The table lists the minimum direct gap and volume per atom of 15 crystals of space group P3m1, calculated with r2SCAN in VASP. The mean atomic mass column follows directly from each formula and was not calculated.

```
crystal	minimum direct gap (eV)	mean atomic mass (u)	volume per atom (Å³)
Al2GaB3P6	1.079	28.5	15.875
Zn5PbS6	1.322	60.5	21.499
GaAgSe2	0.654	83.9	21.892
BaAlSiH	1.407	48.4	21.173
CaZn5O6	1.240	38.6	12.734
AlInSbAs	0.332	84.6	28.750
YAlInN3	2.399	45.5	11.851
SiGeSn4O8	1.684	50.3	16.182
HgPbTe2	0.701	165.7	41.236
Mg3TeSe2	2.256	59.7	28.544
Ti2Si3C5	1.487	24.0	11.435
Y3Al3Ga2N8	2.349	37.4	13.410
Sc3In4BN8	0.657	44.8	14.143
AlIn5N6	0.227	57.1	14.759
AlB5N6	5.414	13.8	6.636
```

As a tendency, a larger volume per atom goes with a higher mean atomic mass. Al2GaB3P6 and YAlInN3 run against this: Al2GaB3P6 has the larger volume per atom (15.875 Å³ against 11.851 Å³), yet its mean atomic mass is lower, 28.5 u against 45.5 u.